### Results for crystals that contain antimony: shear modulus and formation energy

What follows is a table of 11 crystals that contain antimony together with their shear modulus and formation energy, each value calculated with PET-MAD-S 1.6 in UPET.

```
crystal	structure	shear modulus (GPa)	formation energy (eV/atom)
GaInSbP	Pmm2	29.8	-0.2564
Al2GaSbAs2	I-4m2	34.9	-0.4106
CaCd2SbP	P3m1	26.9	-0.6195
Al2Ga2Sb3As	R3m	31.6	-0.3021
Al6Sb2As3P	P31m	36.1	-0.4775
BaCd2Sb2	P-3m1	19.6	-0.7052
Y4GaSb	R-3m	15.9	-0.5954
In4SbAs2N	Pm	26.4	-0.1308
Bi2Sb2Te5Se	Pm	13.2	-0.2361
LaAlGaSb3	P3m1	18.2	-0.3437
Al2In8SbAs3P6	Pm	29.0	-0.3758
```

The highest formation energy in this set belongs to In4SbAs2N (−0.1308 eV/atom), and the lowest formation energy belongs to BaCd2Sb2 (−0.7052 eV/atom). Within this set of crystals, the shear modulus does not depend on the formation energy in any evident manner. The 3 crystals that contain indium have a mean formation energy of −0.2543 eV/atom, while the remaining crystals average −0.4613 eV/atom.